# A table of density and volume per atom for crystals that contain titanium

What the table holds is the density and volume per atom of 12 crystals that contain titanium, and every value comes from a rev-vdW-DF2 calculation run in VASP 6.6.1.

| crystal | structure | density (g/cm³) | volume per atom (Å³) |
|---|---|---|---|
| TiSe2 | Pa-3 | 5.474 | 20.81 |
| TiSi3SnC3 | P3m1 | 4.451 | 13.38 |
| Ti2Te3Se | P3m1 | 5.928 | 26.03 |
| PbTiO3 | P4mm | 7.873 | 12.78 |
| Ti2PtSe4S2 | P3m1 | 6.002 | 20.62 |
| Ti2SeSO | P-6m2 | 4.917 | 15.05 |
| TiS3 | P2_1/m | 3.260 | 18.34 |
| TiWTe3S | P3m1 | 7.487 | 23.90 |
| TiZnNi2 | Heusler | 7.708 | 12.42 |
| Ti3N | P6_322 | 4.784 | 13.68 |
| TiMoS4 | R3m | 4.146 | 18.16 |
| TiPbSeO2 | Pmm2 | 6.754 | 18.00 |

Of all the crystals here, Ti2Te3Se gives the largest volume per atom, 26.03 Å³, and TiZnNi2 the smallest volume per atom, 12.42 Å³. As for volume per atom and density, I can't see a clear link between them in these numbers. We get density from two numbers, the mean atomic mass and the volume per atom. Mass in u over volume in Å³, times 1.6605, is the density in g/cm³. Now TiS3 and TiPbSeO2 are almost equal in volume per atom, 18.34 Å³ and 18.00 Å³, yet their density differs clearly, 3.260 g/cm³ against 6.754 g/cm³. Some of these crystals exist only on paper, and calculations of this kind cannot tell whether all of them can be made.